## Elastic constant C11 and elastic constant C12 for a set of crystals of space group P3m1

For 10 crystals of space group P3m1 we calculated the elastic constant C11 and elastic constant C12 with MACE-MPA-0, using MACE, and collected the results in the table below.

```
crystal,C11 (GPa),C12 (GPa)
Si5PbC6,390.75,100.5
HfWCN,362.43,111.8
ZrTaC,298.86,97.8
MnFe2Ni,259.21,122.2
Mg3Zn2HgO6,159.71,88.1
Zn2HgO3,145.08,76.3
Al5GaAs3N3,136.21,78.3
Al3SbP2,129.19,53.9
Ga2InAsP2,119.50,44.9
AlTlAsP,98.72,50.2
```

Across the table, a higher elastic constant C11 tends to go with a higher elastic constant C12. Compare Si5PbC6 with MnFe2Ni. Although Si5PbC6 has the higher elastic constant C11 (390.75 GPa, against 259.21 GPa), its elastic constant C12 of 100.5 GPa is lower than the 122.2 GPa of MnFe2Ni. The elastic constant C11 ranges from 98.72 GPa for AlTlAsP to 390.75 GPa for Si5PbC6.